Calculated surface energy, band gap, ionisation energy and mean nearest-neighbour distance for films with (11-20) faces

Here are 14 films with (11-20) faces. For each I give the surface energy, band gap, ionisation energy and mean nearest-neighbour distance as I calculated them at the PBE level with Quantum ESPRESSO.

| crystal | crystal structure | film | surface energy (J/m²) | band gap (eV) | ionisation energy (eV) | mean nearest-neighbour distance (Å) |
|---|---|---|---|---|---|---|
| CaMg2Bi2(11-20) | P-3m1 | 7.2 Å | 0.5 | 0.401 | 4.2 | 2.9772 |
| BaSrF4(11-20) | R-3m | 6.4 Å | 0.5 | 5.165 | 6.2 | 2.5136 |
| Al2Ga3As3P2(11-20) | R3m | 8.0 Å | 0.7 | 1.148 | 5.2 | 2.4089 |
| Zn3Se2S(11-20) | P3m1 | 6.0 Å | 0.4 | 2.062 | 5.8 | 2.3671 |
| GaInP2(11-20) | P3m1 | 4.0 Å | 0.4 | 1.929 | 5.7 | 2.3650 |
| MgZn4S5(11-20) | R3m | 7.8 Å | 0.4 | 2.685 | 6.2 | 2.3064 |
| ZnS(11-20) | R3m | 5.8 Å | 0.4 | 2.592 | 6.2 | 2.2938 |
| LaCuSO(11-20) | P-6m2 | 8.0 Å | 0.2 | 1.734 | 3.4 | 2.1964 |
| ScInN2(11-20) | R-3m | 6.6 Å | 1.8 | 0.368 | 4.4 | 2.1298 |
| LaAuO2(11-20) | R-3m | 5.8 Å | 0.7 | 1.993 | 3.9 | 2.0876 |
| ScZnInO4(11-20) | R3m | 6.9 Å | 1.0 | 1.787 | 5.5 | 1.9931 |
| BP(11-20) | wurtzite | 14.4 Å | 1.6 | 0.813 | 5.2 | 1.9333 |
| ScAlO3(11-20) | R3c | 7.6 Å | 1.4 | 3.731 | 6.6 | 1.8858 |
| ZnBeO2(11-20) | P3m1 | 4.5 Å | 0.7 | 2.646 | 6.2 | 1.6677 |

The spread in band gap is set by BaSrF4(11-20), at 5.165 eV, and ScInN2(11-20), at 0.368 eV. Where the band gap is larger, the ionisation energy is mostly higher as well.

LaAuO2(11-20) and Al2Ga3As3P2(11-20) don't fit the trend. Although LaAuO2(11-20) has the larger band gap (1.993 eV versus 1.148 eV), its ionisation energy is lower: 3.9 eV against 5.2 eV. The same happens with LaCuSO(11-20) and ScInN2(11-20). The band gap is 1.734 eV for LaCuSO(11-20) and 0.368 eV for ScInN2(11-20), so the band gap of LaCuSO(11-20) is larger, and still the ionisation energy of LaCuSO(11-20) (3.4 eV) is lower than that of ScInN2(11-20) (4.4 eV).